### Density, formation energy and volume per atom across crystals that contain tungsten

Here are 17 crystals that contain tungsten. We calculated their density, formation energy and volume per atom with r2SCAN+rVV10, using VASP 6.6.1. Don't count the mean atomic mass as a result. It comes from the formula alone.

| crystal | structure | density (g/cm³) | mean atomic mass (u) | formation energy (eV/atom) | volume per atom (Å³) |
|---|---|---|---|---|---|
| NbWS4 | P-6m2 | 5.943 | 67.5 | -1.08 | 18.86 |
| TaWTeS3 | P3m1 | 7.950 | 98.1 | -0.87 | 20.49 |
| Ti3WSi4 | Pmmm | 6.363 | 55.0 | -0.38 | 14.35 |
| WMoTeSe3 | P-3m1 | 8.131 | 107.4 | -0.52 | 21.93 |
| NbW2MoSe8 | P-6m2 | 7.796 | 99.0 | -0.73 | 21.09 |
| TiWTeSe3 | P-3m1 | 7.245 | 99.4 | -0.74 | 22.77 |
| NbWS4 | Cm | 6.002 | 67.5 | -1.12 | 18.68 |
| NbWTe4 | Cm | 8.275 | 131.2 | -0.30 | 26.33 |
| Pt3WSi4 | Pm | 12.247 | 110.2 | -0.51 | 14.94 |
| W4Te3Se3S2 | P3m1 | 9.015 | 118.3 | -0.45 | 21.78 |
| WTeSe | P-6m2 | 9.374 | 130.1 | -0.30 | 23.05 |
| W2Mo2Te5Se3 | P3m1 | 8.358 | 119.5 | -0.34 | 23.75 |
| WSnTe4 | P3m1 | 7.615 | 135.5 | 0.09 | 29.54 |
| WGeO4 | P2/c | 6.585 | 53.4 | -1.89 | 13.47 |
| In8WSe6S | P3m1 | 5.949 | 100.5 | -0.33 | 28.06 |
| W2TeS3 | P3m1 | 8.275 | 98.6 | -0.69 | 19.78 |
| W2N | R-3m | 17.504 | 127.2 | -0.18 | 12.07 |

Now compare the density with the mean atomic mass. A higher density mostly comes with a higher mean atomic mass. But look at Pt3WSi4 and WSnTe4. Pt3WSi4 has the higher density, 12.247 g/cm³ against 7.615 g/cm³. Yet its mean atomic mass is lower: 110.2 u against 135.5 u.

Here is the reason WSnTe4 loses to Pt3WSi4 in density. Its atoms spread out more, 29.54 Å³ versus 14.94 Å³ per atom. The atoms are heavier, yes. But the volume term wins. Which crystal has the highest density? That's W2N, at 17.504 g/cm³. The lowest belongs to NbWS4 (P-6m2), at 5.943 g/cm³.